I calculated the layer spacing and interlayer binding energy of 10 sheets that contain tellurium with PET-OMAD-S+D3(BJ). The program used was UPET. The results are collected in the table.

```
crystal                         form  layer spacing (Å)  binding energy of the two layers (J/m²)
WTeS           turned 180°, S over W             6.2768                                    1.064
MoTeS      parallel, S over a hollow             6.2097                                    1.050
BiSbTe3      turned 180°, Te over Sb            10.0616                                    0.691
ScBiTeSe2    turned 180°, Te over Bi             9.6041                                    0.679
InBiTe2Se    turned 180°, Te over Se             9.5537                                    0.665
BiSbTe2S      turned 180°, Te over S             9.6120                                    0.650
Y2Te2Se       turned 180°, Te over Y             9.7884                                    0.612
InTe         turned 180°, Te over In             8.5180                                    0.480
Sb2TeSe2        parallel, Se over Se            10.3379                                    0.395
Bi2Te2Se     turned 180°, Te over Te            10.7727                                    0.381
```

- The interlayer binding energy and the layer spacing seem to move in opposite directions. There may be exceptions to this.
- One exception can be seen when BiSbTe3 is compared with InTe. BiSbTe3 has the higher interlayer binding energy, 0.691 J/m² against 0.480 J/m². But its layer spacing is larger, 10.0616 Å against 8.5180 Å.
- WTeS has an interlayer binding energy of 1.064 J/m². This is the highest interlayer binding energy in the table. Bi2Te2Se has the lowest interlayer binding energy, at 0.381 J/m².
- The 3 crystals that contain sulfur have a mean interlayer binding energy of 0.921 J/m². The other crystals have a mean interlayer binding energy of 0.558 J/m².